Calculated volume per atom and density of crystals of space group I-4m2

Below are 13 crystals of space group I-4m2. The volume per atom and density shown for them are PET-MAD-S 1.6 results from UPET 0.3.1.

| crystal | volume per atom (Å³) | density (g/cm³) |
|---|---|---|
| GeBi2Te4 | 33.691 | 7.048 |
| GaIn2Sb2P | 29.690 | 5.349 |
| Ga5Sb2As3 | 25.168 | 5.390 |
| Ga2InAs3 | 24.639 | 5.381 |
| Mg3Hg2S5 | 24.038 | 4.383 |
| InSi | 21.105 | 5.622 |
| HfTiSi2S8 | 20.308 | 3.673 |
| KGaF4 | 15.697 | 3.258 |
| HfSeSN2 | 15.596 | 6.761 |
| PdSi | 15.498 | 7.206 |
| NiCu8Sb3 | 14.195 | 9.089 |
| NiCu2Ag | 12.664 | 9.626 |
| Al2Ga3N5 | 10.998 | 5.030 |

For these crystals, the volume per atom and the density show no clear link. We can write density as mass per atom over volume per atom. In u and Å³, that ratio needs a factor of 1.6605. Then it comes out in g/cm³. KGaF4 and HfSeSN2 almost match in volume per atom: 15.697 Å³ against 15.596 Å³. In density they differ clearly: 3.258 g/cm³ against 6.761 g/cm³. Group the crystals. The 5 that contain gallium have a mean density of 4.882 g/cm³. The remaining ones have a mean of 6.676 g/cm³.